# Table of effective hole mass, effective electron mass and band gap for crystals that contain germanium

I ran GLLB-SC calculations in GPAW for 14 crystals that contain germanium, and the table collects the resulting effective hole mass, effective electron mass and band gap. Before these calculations, the structures had been relaxed with a different method, rVV10.

```
crystal             hole mass (mₑ)  electron mass (mₑ)  band gap (eV)
Ge2Sn2Te3S3 (P2_1)             0.7                0.45           0.63
Ge4Sn4Te9S3 (P1)               0.7                0.32           0.68
GeBi3SbTe7 (P3m1)              0.1                0.14           0.73
Ge4Se3S (R3m)                  0.2                0.33           0.77
GeSnBi4Se8 (C2/m)              0.2                0.18           0.79
Ge3SnTeSe3 (Pm)                0.4                0.30           0.80
Ge4SeS3 (R3m)                  0.4                0.34           0.91
Sc2Ge2Te5 (P-3m1)              0.5                0.53           1.27
Sc2Ge2Se5 (P-3m1)              0.4                0.28           1.42
Ge2SnPbSe3S (Cm)               0.8                0.36           1.53
Sc2Ge2S5 (P-3m1)               0.5                0.41           1.73
Ge4Sn2Pb2SeS7 (Cm)             0.8                0.36           1.82
Ge2Sn2TeS5 (P2_1)              1.3                0.96           1.91
GeSn3I8 (R-3m)                 0.9                0.38           2.74
```

The largest effective electron mass in the table belongs to Ge2Sn2TeS5 (0.96 mₑ), and the smallest to GeBi3SbTe7 (0.14 mₑ). If you compare effective hole masses and effective electron masses, the crystals with the larger effective hole masses mostly also have the larger effective electron masses.

An example that does not fit is Ge2SnPbSe3S against Sc2Ge2Te5: 0.8 mₑ against 0.5 mₑ in effective hole mass, but 0.36 mₑ against 0.53 mₑ in effective electron mass, so the effective electron mass of Ge2SnPbSe3S is smaller. Likewise, Sc2Ge2Se5 has a larger effective hole mass than Ge4Se3S (0.4 mₑ and 0.2 mₑ), while the effective electron mass of Sc2Ge2Se5, 0.28 mₑ, is smaller than the 0.33 mₑ found for Ge4Se3S.